This table lists 8 films that contain yttrium together with their band gap, density of states near the Fermi level, surface energy and work function, each computed with PBE as implemented in Quantum ESPRESSO.

| crystal | crystal structure | film | band gap (eV) | DOS within 0.2 eV of the Fermi level (states/eV per atom) | surface energy (J/m²) | work function (eV) |
|---|---|---|---|---|---|---|
| YB4(100) | P4/mbm | 14.2 Å | 0.000 | 0.2 | 2.5 | 3.70 |
| YNi2B2C(100) | I4/mmm | 3.5 Å | 0.000 | 0.5 | 2.1 | 4.30 |
| YNi2Si2(100) | I4/mmm | 4.0 Å | 0.000 | 0.8 | 1.7 | 4.27 |
| YNi(010) | Pnma | 8.2 Å | 0.000 | 0.8 | 1.3 | 3.39 |
| YRuBi(110) | half-Heusler | 9.4 Å | 0.000 | 1.1 | 0.8 | 3.55 |
| YTe(11-20) | NiAs type | 6.4 Å | 0.000 | 0.8 | 0.7 | 3.04 |
| YPd2Sb2(100) | P4/nmm | 8.9 Å | 0.000 | 0.4 | 0.6 | 4.08 |
| YFeAsS(100) | P4/nmm | 8.9 Å | 0.000 | 0.5 | 0.3 | 4.49 |

The data provide no clear evidence of a correlation between the density of states near the Fermi level and the surface energy.